# Computed bulk modulus, formation energy and density, crystals of space group Pmm2

The table lists the bulk modulus, formation energy and density of 6 crystals of space group Pmm2, calculated with PBE+D3 in CP2K.

| crystal | bulk modulus (GPa) | formation energy (eV/atom) | density (g/cm³) |
|---|---|---|---|
| Al4SbAsP2 | 71 | -0.4564 | 3.3 |
| Al3BSb2As2 | 67 | -0.0326 | 4.2 |
| In6As4PN | 59 | -0.1421 | 5.5 |
| In2Ag4SnSb | 65 | 0.0473 | 8.5 |
| Al3InSb2As2 | 56 | -0.2585 | 4.4 |
| AlInBiAs | 47 | -0.1015 | 5.8 |

Crystals with higher formation energies mostly have higher densities as well. The trend does not always hold. Al3BSb2As2 has a higher formation energy than In6As4PN (-0.0326 eV/atom against -0.1421 eV/atom), yet its density is lower: 4.2 g/cm³ compared with 5.5 g/cm³. In2Ag4SnSb has the highest density in the table (8.5 g/cm³), and Al4SbAsP2 has the lowest density (3.3 g/cm³).